The maximum shift of a host atom and outward shift of the neighbours given here for 15 point defects in crystals that contain niobium are results of MACE-MPA-0 calculations run in MACE 0.3.16.

```
crystal    crystal structure                                                                  defect  max. shift of a host atom (Å)  mean outward shift of neighbours (Å)
LiNbO3                   R3c                                     Li-on-Nb antisite, cell of 40 atoms                            0.4                                 0.346
LaNbSi2O8              I-4m2                       Nb-on-Si antisite (site 1 of 2), cell of 36 atoms                            0.2                                 0.182
Y2TaNbO8                  C2                               O vacancy (site 4 of 4), cell of 23 atoms                            0.2                                 0.156
Lu2TaNbO8                 P2                               O vacancy (site 4 of 4), cell of 23 atoms                            0.2                                 0.134
NbAlO4                 I-4m2                                     Nb-on-Al antisite, cell of 30 atoms                            0.2                                 0.088
ZrHfNbN3                Imm2                                     Nb-on-Hf antisite, cell of 30 atoms                            0.2                                 0.085
Ta2NbVO8                Cmm2                               O vacancy (site 2 of 4), cell of 23 atoms                            0.2                                 0.075
Nb2CN                   R-3m                                             C vacancy, cell of 27 atoms                            0.1                                 0.071
NbN                  WC type  Nb vacancy, −0.8% biaxial strain in the (0001) plane, cell of 35 atoms                            0.1                                 0.066
TaNbCo4                F-43m                                     Ta-on-Co antisite, cell of 24 atoms                            0.1                                 0.049
Nb2InC              P6_3/mmc                                             C vacancy, cell of 31 atoms                            0.0                                 0.032
TaNb2N3                P-6m2                                     Nb-on-Ta antisite, cell of 24 atoms                            0.0                                 0.018
TaNbAsP                 Imm2                                             P vacancy, cell of 35 atoms                            0.1                                 0.007
Hf2NbN3                 Immm                               N vacancy (site 2 of 2), cell of 29 atoms                            0.1                                -0.012
Nb3P2C                   R32                                       C-on-P antisite, cell of 24 atoms                            0.2                                -0.128
```

The outward shift of the neighbours and the maximum shift of a host atom tend to rise together across the table. An exception appears when the C vacancy in Nb2CN is compared with the C-on-P antisite in Nb3P2C. With an outward shift of the neighbours of 0.071 Å against -0.128 Å, the C vacancy in Nb2CN has the larger outward shift of the neighbours, while its maximum shift of a host atom (0.1 Å) is smaller than that of the C-on-P antisite in Nb3P2C (0.2 Å). Crystals that contain oxygen, 6 in number, have a mean outward shift of the neighbours of 0.164 Å, while the rest average 0.021 Å. The largest outward shift of the neighbours in the table belongs to the Li-on-Nb antisite in LiNbO3, at 0.346 Å, and the smallest to the C-on-P antisite in Nb3P2C, at -0.128 Å.